**Comparing crystals with the cubic Laves structure by lattice parameter a and density**

In this example, GPAW 26.7.0 and PBE were used to calculate the lattice parameter a and density for 16 crystals with the cubic Laves structure, and the results are collected in the table below.

```
crystal   a (Å)  density (g/cm³)
LiAg2    7.8055              6.2
YCo2     7.1788              7.4
Ru2Mo    7.1081             11.0
TaCu2    6.9343             12.3
Zn2Cu    6.9679              7.6
HfCo2    6.8926             12.0
MgCu2    7.0582              5.7
SrPt2    7.8879             12.9
CaNi2    7.2013              5.6
HfNi2    6.9303             11.8
ScNi2    6.9110              6.5
CdAg2    7.8497              9.0
ZrMo2    7.6041              8.6
Hf2Cu    7.9520             11.1
MgW2     7.5951             11.9
Be2Cu    6.0221              5.0
```

- Among these crystals, SrPt2 has the highest density (12.9 g/cm³). The lowest value, 5.0 g/cm³, is found for Be2Cu.
- In this set of crystals, the density does not tell us much about the lattice parameter a. The two show no clear connection.
- The 3 crystals that contain hafnium have a mean density of 11.6 g/cm³. For the others, the mean is 8.4 g/cm³.